**Table of Poisson's ratio and product of resistivity and mean free path for crystals that contain platinum**

For 14 crystals that contain platinum, the table gives the Poisson's ratio and product of resistivity and mean free path as calculated with PBEsol in VASP 6.6.1.

| crystal | Poisson's ratio | resistivity × mean free path (×10⁻¹⁶ Ω m²) |
|---|---|---|
| PtRhIr2 (I4/mmm) | 0.277 | 4.018 |
| NiPt3 (Cu3Au type) | 0.336 | 4.394 |
| Ni3Pt (Cu3Au type) | 0.311 | 4.450 |
| TiTaPtRu (Pmmm) | 0.344 | 6.434 |
| FePt (P4/mmm) | 0.296 | 7.619 |
| AlCo2Pt (Pmmm) | 0.321 | 7.820 |
| PtRuW2 (Pmm2) | 0.284 | 8.364 |
| MnPt (P4/mmm) | 0.312 | 9.482 |
| PtIrW2 (Pmm2) | 0.263 | 10.446 |
| Li2PtSb (F-43m) | 0.336 | 11.541 |
| TiPtRuSi2 (I-4m2) | 0.344 | 12.297 |
| YPt2 (cubic Laves) | 0.295 | 16.920 |
| BaCdPt (P-6m2) | 0.418 | 24.616 |
| LaPt2 (cubic Laves) | 0.309 | 24.967 |

Sorting by Poisson's ratio does not bring the product of resistivity and mean free path into any recognisable order for this set. LaPt2 has the largest product of resistivity and mean free path in the table, 24.967 ×10⁻¹⁶ Ω m², and PtRhIr2 the smallest, 4.018 ×10⁻¹⁶ Ω m². With almost equal Poisson's ratio, 0.312 for MnPt and 0.309 for LaPt2, the two crystals still differ clearly in product of resistivity and mean free path, 9.482 ×10⁻¹⁶ Ω m² against 24.967 ×10⁻¹⁶ Ω m².